The table that follows gathers 14 crystals of three elements together with their density and mean nearest-neighbour distance. The values are not measured but calculated, with PET-MAD-S 1.6+D3(BJ) as implemented in UPET 0.3.1. I have included the mean atomic mass for reference. It is taken from the formula, not computed.

<table>
<tr><th>crystal</th><th>density (g/cm³)</th><th>mean atomic mass (u)</th><th>mean nearest-neighbour distance (Å)</th></tr>
<tr><td>AgPO3 (Fd-3m)</td><td>6.5</td><td>37</td><td>1.8477</td></tr>
<tr><td>ZrSiO4 (P321)</td><td>2.5</td><td>31</td><td>1.7514</td></tr>
<tr><td>AlInO3 (Cc)</td><td>4.3</td><td>38</td><td>1.8198</td></tr>
<tr><td>BiTeF (P6_3mc)</td><td>7.3</td><td>119</td><td>2.6898</td></tr>
<tr><td>Zn7Se2S5 (I-4m2)</td><td>4.6</td><td>55</td><td>2.3444</td></tr>
<tr><td>ZnPbSe2 (P3m1)</td><td>6.1</td><td>108</td><td>2.5755</td></tr>
<tr><td>W4Te3Se5 (Cm)</td><td>9.3</td><td>126</td><td>2.5791</td></tr>
<tr><td>TiAsCl (P3m1)</td><td>4.3</td><td>53</td><td>2.4894</td></tr>
<tr><td>Ga2SbP (P-4m2)</td><td>5.1</td><td>73</td><td>2.4736</td></tr>
<tr><td>ZnCd2S3 (I-4m2)</td><td>4.7</td><td>64</td><td>2.4331</td></tr>
<tr><td>KCoO2 (R-3m)</td><td>5.0</td><td>33</td><td>2.1082</td></tr>
<tr><td>Sb4Se3S3 (Pm)</td><td>5.2</td><td>82</td><td>2.5752</td></tr>
<tr><td>Ba3SrF8 (Pm-3m)</td><td>4.8</td><td>54</td><td>2.5742</td></tr>
<tr><td>BiSb3Te6 (Pm)</td><td>6.7</td><td>134</td><td>3.0095</td></tr>
</table>

A higher mean atomic mass goes, in most cases, with a higher density. Consider ZnCd2S3 and AgPO3. The mean atomic mass is 64 u for ZnCd2S3 and 37 u for AgPO3, so ZnCd2S3 has the higher mean atomic mass. Its density, however, is lower: 4.7 g/cm³, as against 6.5 g/cm³. One might expect ZnCd2S3, with its heavier atoms, to be denser than AgPO3. It is not, because each atom in ZnCd2S3 occupies 22.9 Å³, compared with 9.6 Å³ in AgPO3, and this extra volume more than offsets the extra mass. Among the crystals that contain tellurium, of which there are 3, the density averages 7.8 g/cm³, while among the rest it averages 4.8 g/cm³.